For 6 crystals that contain lead we list here the formation energy and maximum zone-centre phonon frequency without LO shift, which were obtained from calculations with AM05, carried out in VASP.

```
crystal                    formation energy (eV/atom)  max. phonon at Γ, no LO shift (cm⁻¹)
RbPbI3 (cubic perovskite)                      -1.009                                    62
SnPb3Te4 (C2/m)                                -0.355                                   107
CdPbTeSe (R3m)                                 -0.387                                   128
Ir3Pb (Cu3Au type)                              0.466                                   173
SrPbPBr (Pmm2)                                 -0.758                                   277
CaPbPBr (Pmm2)                                 -0.750                                   292
```

The maximum zone-centre phonon frequency without LO shift and the formation energy of these crystals do not appear to be related in any clear way.